**Calculated minimum direct gap, ionisation energy and surface energy of films that contain scandium**

The following table gives minimum direct gap, ionisation energy and surface energy for each of 16 films that contain scandium, as calculated at the PBEsol level in Quantum ESPRESSO 7.5.

```
crystal	crystal structure	film	minimum direct gap (eV)	ionisation energy (eV)	surface energy (J/m²)
Sc2Al2InN5(100)	C2/m	13.2 Å	0.736	4.0	2.886
Sc2AlN3(001)	Immm	9.2 Å	0.909	3.4	2.779
YScN2(010)	C2/m	5.0 Å	0.326	3.1	2.743
Sc4GaN5(110)	C2/m	5.9 Å	1.090	3.5	2.677
Sc3AlN4(010)	P2_1/m	6.2 Å	1.407	3.7	2.638
NaScO2(11-20)	R-3m	4.7 Å	2.520	4.3	1.720
MgScGaO4(11-20)	R3m	6.6 Å	3.271	5.9	1.220
Sc3InN4(110)	P4/mmm	6.8 Å	1.195	4.0	1.193
LaScO3(100)	Pnma	11.5 Å	3.730	5.6	1.154
Sc2GaN3(010)	Immm	6.7 Å	1.030	4.1	1.123
Y2Sc2InN5(010)	Immm	7.0 Å	0.786	3.7	1.121
ScGaN2(001)	Fd-3m	10.9 Å	1.579	4.3	1.083
YScInN3(010)	Imm2	7.0 Å	1.375	3.9	1.058
YScO3(010)	P2_1/m	3.7 Å	3.736	5.3	1.049
LiScS2(11-20)	P-6m2	8.7 Å	1.649	5.1	0.423
Sc2GeTe4(100)	I-4m2	8.7 Å	0.624	4.7	0.362
```

The minimum direct gap and the ionisation energy tend to rise together: a larger minimum direct gap usually comes with a higher ionisation energy. Not every pair follows the rule. For Sc3AlN4(010) the minimum direct gap is 1.407 eV and for Sc2GeTe4(100) it is 0.624 eV, yet the ionisation energy of Sc3AlN4(010) (3.7 eV) is lower than that of Sc2GeTe4(100) (4.7 eV). The comparison of Sc4GaN5(110) with Sc2Al2InN5(100) also runs against the tendency. Although the minimum direct gap of Sc4GaN5(110) is larger (1.090 eV against 0.736 eV), its ionisation energy of 3.5 eV is lower than the 4.0 eV found for Sc2Al2InN5(100). If the table is split into the 4 crystals that contain oxygen and the remainder, the mean minimum direct gap is 3.314 eV in the first group and 1.059 eV in the second.